### Elastic constant C33 and shear modulus of crystals of space group P3m1 that contain germanium

The table lists the elastic constant C33 and shear modulus of 14 crystals of space group P3m1 that contain germanium, calculated with MACE-MPA-0 in MACE 0.3.16.

\begin{tabular}{lrr}
\hline
crystal & C33 (GPa) & shear modulus (GPa) \\
\hline
Si4GeC5 & 504.0 & 148.8 \\
Ni7Si2Ge2 & 243.7 & 48.8 \\
CoNi3SiGe & 305.2 & 44.8 \\
MgGePN & 190.7 & 42.5 \\
Si6Ge5Sn & 151.3 & 39.2 \\
MgGeAsN & 138.5 & 36.5 \\
ZnGeAsP & 137.7 & 28.0 \\
BaGaGeH & 53.5 & 27.4 \\
V2GeSnC2 & 119.2 & 26.8 \\
NiPdGe & 110.9 & 24.5 \\
MgGeSbN & 92.1 & 24.5 \\
SiGe2Sn3 & 94.8 & 22.1 \\
Sr3GeTe & 37.4 & 11.5 \\
MgGeBiN & 49.3 & 11.2 \\
\hline
\end{tabular}

As a rule, where the shear modulus is higher, the elastic constant C33 is higher too. Against this tendency, BaGaGeH has a higher shear modulus than NiPdGe (27.4 GPa against 24.5 GPa) and yet a lower elastic constant C33 (53.5 GPa against 110.9 GPa). In the series MgGePN 42.5 GPa, MgGeAsN 36.5 GPa, MgGeSbN 24.5 GPa, MgGeBiN 11.2 GPa, one element moves down its group and the shear modulus falls at each step. Such calculations leave open whether all of these crystals can be made. Several exist only on paper.